**Surface energy and mean nearest-neighbour distance across a set of films that contain nickel**

Using SevenNet with SevenNet-l3i5, I calculated the surface energy and mean nearest-neighbour distance of 7 films that contain nickel, as listed below.

| crystal | crystal structure | film | surface energy (J/m²) | mean nearest-neighbour distance (Å) |
|---|---|---|---|---|
| NiRu(101) | P4/mmm | 17.0 Å | 1.9 | 2.5579 |
| Ni5Pt(100) | C2/m | 6.1 Å | 2.2 | 2.4996 |
| Ni4Pd(001) | C2/m | 15.9 Å | 2.4 | 2.4709 |
| HfNi2Si(001) | Pmma | 18.1 Å | 2.2 | 2.4331 |
| FeNi3(100) | Pmmn | 4.0 Å | 1.8 | 2.4036 |
| NiPtSiGe(100) | Pmn2_1 | 7.1 Å | 1.2 | 2.3588 |
| NiCu2(311) | fluorite | 11.4 Å | 1.5 | 2.3414 |

Crystals with a higher surface energy mostly had a larger mean nearest-neighbour distance as well. One exception was Ni4Pd(001): its surface energy was higher than that of NiRu(101) (2.4 J/m² against 1.9 J/m²), yet its mean nearest-neighbour distance was smaller (2.4709 Å against 2.5579 Å).